**Maximum gap near the Fermi level and maximum atomic spin moment for a set of point defects in crystals that contain cadmium**

This table summarizes calculated values of maximum gap near the Fermi level and maximum atomic spin moment for 7 point defects in crystals that contain cadmium. Each value comes from HSE06+D3(BJ), as implemented in VASP 6.6.1. Structural relaxation had been carried out beforehand with r2SCAN, and these structures were used without change.

<table>
<tr><th>crystal</th><th>crystal structure</th><th>defect</th><th>max. gap near the Fermi level (eV)</th><th>max. spin moment of an atom (μB)</th></tr>
<tr><td>Mg3Zn2CdO6</td><td>P3m1</td><td>Mg vacancy (site 2 of 3), cell of 35 atoms</td><td>1.51</td><td>0.489</td></tr>
<tr><td>Mg2CdSe2S</td><td>Cmc2_1</td><td>8.33% As</td><td>1.45</td><td>0.328</td></tr>
<tr><td>Mg6ZnCdO8</td><td>P2/m</td><td>Mg vacancy (site 4 of 4), cell of 31 atoms</td><td>3.73</td><td>0.268</td></tr>
<tr><td>ZnCd2SeS2</td><td>Imm2</td><td>Au-doped, cell of 30 atoms</td><td>1.12</td><td>0.238</td></tr>
<tr><td>CdP2</td><td>Pna2_1</td><td>P vacancy (site 1 of 2), cell of 23 atoms</td><td>0.66</td><td>0.219</td></tr>
<tr><td>Al2CdS4</td><td>I-4</td><td>Ge-doped, cell of 35 atoms</td><td>2.23</td><td>0.190</td></tr>
<tr><td>Mg2Cd2Te3S</td><td>Pmm2</td><td>Ga-doped, cell of 32 atoms</td><td>1.53</td><td>0.106</td></tr>
</table>

Knowing the maximum gap near the Fermi level of a crystal in this set says little about its maximum atomic spin moment.